### Calculated gap between filled and empty levels and distance to the site's neighbours of tin-doped crystals that contain oxygen

I used the unnamed code with r2SCAN+D3(BJ) to calculate the gap between filled and empty levels and distance to the site's neighbours for 10 tin-doped crystals that contain oxygen. The table gives the values I obtained.

```json
[
  {"crystal": "LaAlO3", "crystal structure": "R-3c", "defect": "Sn-doped, cell of 40 atoms", "gap between filled and empty levels (eV)": 0.0, "mean distance to neighbours (Å)": 2.00},
  {"crystal": "GeO2", "crystal structure": "P4_2/mnm", "defect": "Sn-doped, cell of 48 atoms", "gap between filled and empty levels (eV)": 2.5, "mean distance to neighbours (Å)": 2.01},
  {"crystal": "TiAl2O5", "crystal structure": "Cmcm", "defect": "Sn-doped, cell of 48 atoms", "gap between filled and empty levels (eV)": 0.0, "mean distance to neighbours (Å)": 2.03},
  {"crystal": "CaGe2O5", "crystal structure": "Pbam", "defect": "Sn-doped, cell of 32 atoms", "gap between filled and empty levels (eV)": 3.7, "mean distance to neighbours (Å)": 2.03},
  {"crystal": "BaTiO3", "crystal structure": "Amm2", "defect": "Sn-doped, cell of 40 atoms", "gap between filled and empty levels (eV)": 2.8, "mean distance to neighbours (Å)": 2.07},
  {"crystal": "AlGa2InO6", "crystal structure": "R3", "defect": "Sn-doped, cell of 40 atoms", "gap between filled and empty levels (eV)": 0.0, "mean distance to neighbours (Å)": 2.13},
  {"crystal": "AlGa3O6", "crystal structure": "R3", "defect": "Sn-doped, cell of 40 atoms", "gap between filled and empty levels (eV)": 0.0, "mean distance to neighbours (Å)": 2.13},
  {"crystal": "ZrO2", "crystal structure": "Pca2_1", "defect": "Sn-doped, cell of 24 atoms", "gap between filled and empty levels (eV)": 4.3, "mean distance to neighbours (Å)": 2.15},
  {"crystal": "ZnO", "crystal structure": "wurtzite", "defect": "Sn-doped, cell of 36 atoms", "gap between filled and empty levels (eV)": 1.1, "mean distance to neighbours (Å)": 2.18},
  {"crystal": "MgZnO2", "crystal structure": "P-4m2", "defect": "Sn-doped, cell of 32 atoms", "gap between filled and empty levels (eV)": 1.7, "mean distance to neighbours (Å)": 2.21}
]
```

The mean gap between filled and empty levels is 0.0 eV among the 4 crystals that contain aluminium and 2.7 eV among those that do not. As far as this table shows, the gap between filled and empty levels does not follow the distance to the site's neighbours in any obvious way.